**Comparing films with (10-10) faces by ionisation energy, minimum direct gap and surface energy**

The table below lists the ionisation energy, minimum direct gap and surface energy of 16 films with (10-10) faces. All values were calculated with PBEsol in the unnamed plane-wave code.

| crystal | crystal structure | film | ionisation energy (eV) | minimum direct gap (eV) | surface energy (J/m²) |
|---|---|---|---|---|---|
| K2TiF6(10-10) | P-3m1 | 14.8 Å | 7.44 | 4.97 | 0.192 |
| CsCaBr3(10-10) | P6_3/mmc | 6.7 Å | 6.12 | 4.36 | 0.071 |
| Li2HCl(10-10) | R-3m | 4.8 Å | 5.60 | 3.59 | 0.371 |
| AlAgO2(10-10) | P6_3/mmc | 5.0 Å | 5.15 | 2.55 | 0.936 |
| Zn2CdSe3(10-10) | P6_3mc | 3.5 Å | 5.57 | 1.92 | 0.283 |
| Mg2Zn3CdO6(10-10) | P31m | 5.0 Å | 5.81 | 1.86 | 1.214 |
| Mg3Zn2CdO6(10-10) | P31m | 14.9 Å | 5.89 | 1.57 | 1.189 |
| MgZnO2(10-10) | R-3m | 4.3 Å | 4.10 | 0.94 | 1.952 |
| Mg2SnS3(10-10) | P-3m1 | 9.8 Å | 4.24 | 0.89 | 0.779 |
| BaNaP(10-10) | P-62m | 13.6 Å | 2.42 | 0.62 | 0.624 |
| CdCN2(10-10) | R-3m | 6.1 Å | 5.29 | 0.59 | 0.680 |
| In6PN5(10-10) | P31m | 10.9 Å | 5.04 | 0.50 | 1.301 |
| ScInN2(10-10) | R-3m | 3.8 Å | 4.44 | 0.44 | 1.773 |
| MgCdO2(10-10) | R-3m | 5.4 Å | 4.13 | 0.34 | 1.623 |
| Sc2InN3(10-10) | P-3m1 | 8.4 Å | 3.73 | 0.33 | 2.920 |
| GaIn5N6(10-10) | P31m | 5.2 Å | 5.11 | 0.32 | 1.547 |

Across most of the table, the crystals with a higher surface energy are the ones with a smaller minimum direct gap. This does not hold for Mg2Zn3CdO6(10-10) and BaNaP(10-10). Although Mg2Zn3CdO6(10-10) has the higher surface energy of the two (1.214 J/m² against 0.624 J/m²), its minimum direct gap is larger, at 1.86 eV against 0.62 eV. If only the 5 crystals that contain nitrogen are considered, the mean minimum direct gap is 0.44 eV. The remaining crystals give a mean of 2.15 eV. Looking at the minimum direct gap column, K2TiF6(10-10) comes out on top with 4.97 eV and GaIn5N6(10-10) at the bottom with 0.32 eV.